For 8 films that contain silicon, the mean nearest-neighbour distance, surface energy and work function were calculated with PW91, using SIESTA, and are collected in the following table.

```
crystal          crystal structure    film  mean nearest-neighbour distance (Å)  surface energy (J/m²)  work function (eV)
Ti4PdSi(11-20)               P-6m2   9.0 Å                                 2.56                  1.954                 3.7
CoAuSi2(010)                Pmn2_1  16.4 Å                                 2.36                  1.206                 4.6
HfSi(10-10)              NiAs type  12.8 Å                                 2.69                  1.388                 4.3
TiPdSi2(010)                Pmn2_1  11.8 Å                                 2.52                  0.835                 4.6
PtSi(001)                     Pnma  12.0 Å                                 2.43                  1.530                 4.6
PtIrSi2(010)                P2_1/m   5.3 Å                                 2.38                  1.913                 4.7
NiSi(001)                    P2_13   8.9 Å                                 2.34                  0.954                 4.6
SiGe2Pb3(11-20)               P3m1   6.8 Å                                 2.73                  0.449                 4.1
```

The work function is largest for PtIrSi2(010) (4.7 eV) and smallest for Ti4PdSi(11-20) (3.7 eV). A tendency can be seen for the work function to be smaller where the mean nearest-neighbour distance is larger. This does not hold for PtIrSi2(010) and NiSi(001). The mean nearest-neighbour distance of PtIrSi2(010) is larger (2.38 Å against 2.34 Å), but its work function is larger, at 4.7 eV against 4.6 eV.